**Band gap and lattice parameter a, crystals of space group P6_322 that contain oxygen**

6 crystals of space group P6_322 that contain oxygen. Columns: band gap and lattice parameter a. Values calculated with r2SCAN, run in the unnamed plane-wave code. Mean atomic mass is not a calculated result. It follows from the formula.

| crystal | mean atomic mass (u) | band gap (eV) | a (Å) |
|---|---|---|---|
| SiO2 | 20 | 6.2 | 5.037 |
| BaAl2O4 | 36 | 4.5 | 5.204 |
| GeO2 | 35 | 4.1 | 5.139 |
| BaGa2O4 | 49 | 3.7 | 5.311 |
| RuO3 | 37 | 0.0 | 4.722 |
| ReO3 | 59 | 0.0 | 4.841 |

Where the band gap is larger, the mean atomic mass is mostly lower. Exception: BaAl2O4 has the larger band gap (4.5 eV vs 4.1 eV for GeO2), but its mean atomic mass is higher (36 u vs 35 u).